For 13 crystals of two elements, the volume per atom and density were calculated with PBE using VASP, and the results are given below.

```json
[
  {"crystal": "WSi2", "structure": "cubic Laves", "volume per atom (Å³)": 13.3, "density (g/cm³)": 10.0},
  {"crystal": "TiH5", "structure": "I4/mmm", "volume per atom (Å³)": 5.4, "density (g/cm³)": 2.7},
  {"crystal": "SbSe5", "structure": "Cmmm", "volume per atom (Å³)": 32.8, "density (g/cm³)": 4.4},
  {"crystal": "Ge3S", "structure": "P6_322", "volume per atom (Å³)": 21.2, "density (g/cm³)": 4.9},
  {"crystal": "Al3Ru", "structure": "P6/mmm", "volume per atom (Å³)": 17.1, "density (g/cm³)": 4.4},
  {"crystal": "AgAu", "structure": "rock salt", "volume per atom (Å³)": 20.8, "density (g/cm³)": 12.2},
  {"crystal": "B3C", "structure": "P1", "volume per atom (Å³)": 8.1, "density (g/cm³)": 2.3},
  {"crystal": "Zn2Sb3", "structure": "R-3c", "volume per atom (Å³)": 25.5, "density (g/cm³)": 6.5},
  {"crystal": "CdSi2", "structure": "P6_3/mmc", "volume per atom (Å³)": 21.3, "density (g/cm³)": 4.4},
  {"crystal": "Cd2C", "structure": "antifluorite", "volume per atom (Å³)": 17.0, "density (g/cm³)": 7.7},
  {"crystal": "ZnS7", "structure": "P2", "volume per atom (Å³)": 34.3, "density (g/cm³)": 1.8},
  {"crystal": "SnO2", "structure": "P6/mmm", "volume per atom (Å³)": 20.4, "density (g/cm³)": 4.1},
  {"crystal": "CoC", "structure": "R-3m", "volume per atom (Å³)": 8.0, "density (g/cm³)": 7.4}
]
```

In this table, the density and the volume per atom show no clear relation. Density equals the mean atomic mass divided by the volume per atom. With the mass in u and the volume in Å³, multiplying by 1.6605 gives the density in g/cm³. Among these crystals, the volume per atom is largest for ZnS7 (34.3 Å³) and smallest for TiH5 (5.4 Å³). Grouping the crystals shows that the 3 which contain carbon reach a mean volume per atom of 11.0 Å³, against 21.2 Å³ for the others.